Crystals with the zinc-blende structure compared by volume per atom, shear modulus and band gap

Below you will find 13 crystals with the zinc-blende structure, each with its volume per atom, shear modulus and band gap. These numbers were calculated, not measured: the method is PBE, and the program is GPAW 26.7.0.

```
crystal  volume per atom (Å³)  shear modulus (GPa)  band gap (eV)
MgS                    23.064                   20           3.39
BeSe                   17.446                   53           2.68
GeC                    12.297                  146           1.64
LaAs                   39.490                    4           1.44
SiC                    10.550                  185           1.37
BAs                    13.957                  125           1.21
ZnSe                   23.541                   27           1.16
CuI                    28.505                   14           1.08
CuBr                   23.707                   12           0.41
HfC                    16.149                   31           0.28
SiPb                   30.864                   26           0.00
HgTe                   36.718                   13           0.00
YTe                    40.220                    2           0.00
```

Crystals with a higher shear modulus mostly have a smaller volume per atom. The trend is not followed by SiPb and CuBr. The shear modulus of SiPb is higher (26 GPa, against 12 GPa for CuBr), while the volume per atom of SiPb, at 30.864 Å³, is larger than the 23.707 Å³ of CuBr.

Of all the crystals in the table, SiC has the highest shear modulus, 185 GPa, and YTe has the lowest, 2 GPa. The 3 crystals that contain carbon have a mean shear modulus of 121 GPa. For the others, the mean is 30 GPa.